The table lists the lattice parameter c and minimum direct gap of 11 crystals of space group R32 that contain oxygen, as calculated with LAK in VASP 6.6.1.

\begin{tabular}{lrr}
\hline
crystal & c (Å) & minimum direct gap (eV) \\
\hline
LuYAl2O6 & 12.667 & 6.0 \\
SrZrAl2O6 & 12.889 & 4.0 \\
LaLuAl2O6 & 12.960 & 5.6 \\
LaScAl2O6 & 12.970 & 4.3 \\
LaYAl2O6 & 13.002 & 5.2 \\
SrTiAl2O6 & 13.035 & 2.2 \\
ZrAl2PbO6 & 13.057 & 3.2 \\
BaZrAl2O6 & 13.268 & 3.6 \\
SrTiGa2O6 & 13.463 & 2.2 \\
SrSc2TiO6 & 14.281 & 2.5 \\
SrTiBi2O6 & 15.728 & 1.0 \\
\hline
\end{tabular}

Among the crystals listed, LuYAl2O6 has the largest minimum direct gap, at 6.0 eV, and SrTiBi2O6 the smallest, at 1.0 eV. The minimum direct gap is mostly smaller where the lattice parameter c is larger. An exception is formed by LaYAl2O6 and SrZrAl2O6: the lattice parameter c of LaYAl2O6 (13.002 Å) is larger than that of SrZrAl2O6 (12.889 Å), yet its minimum direct gap (5.2 eV) is larger than that of SrZrAl2O6 (4.0 eV). A close match in the lattice parameter c is found between LaYAl2O6 and SrTiAl2O6 (13.002 Å and 13.035 Å). Their minimum direct gaps, 5.2 eV and 2.2 eV, are clearly apart.